Calculated volume per atom, band gap and density of crystals that contain strontium

Calculations with SIESTA 5.4.2 at the LDA level furnish the volume per atom, band gap and density of the 12 crystals that contain strontium collected in the following table.

| crystal | structure | volume per atom (Å³) | band gap (eV) | density (g/cm³) |
|---|---|---|---|---|
| Sr2TiSnO6 | P4/mmm | 12.37 | 1.91 | 5.875 |
| Sr2ZrPdO6 | Fm-3m | 12.52 | 1.40 | 6.217 |
| SrHf2PbO6 | P4_2/mcm | 13.26 | 3.24 | 9.363 |
| SrPdO2 | P4/mmm | 13.43 | 0.00 | 6.989 |
| Sr2ZrSnO6 | P4/mmm | 13.50 | 2.58 | 5.920 |
| Sr2WMoO8 | I-4 | 13.89 | 3.70 | 5.809 |
| SrAuO2 | P4/mmm | 14.45 | 0.00 | 9.098 |
| SrGa2Ir3 | P6/mmm | 17.21 | 0.00 | 12.928 |
| Ba2SrO3 | Cmcm | 18.31 | 2.46 | 6.202 |
| SrClF | P4/nmm | 18.47 | 5.94 | 4.257 |
| SrLi3AuSb2 | R3m | 20.88 | 0.00 | 6.237 |
| SrPb3S4 | Pm-3m | 25.54 | 0.31 | 6.805 |

There is a general tendency for the density to be lower in those crystals whose band gap is larger. The tendency does not hold for SrHf2PbO6 and Sr2ZrPdO6. Although the band gap of SrHf2PbO6 is larger (3.24 eV as against 1.40 eV), its density of 9.363 g/cm³ is higher than the 6.217 g/cm³ of Sr2ZrPdO6.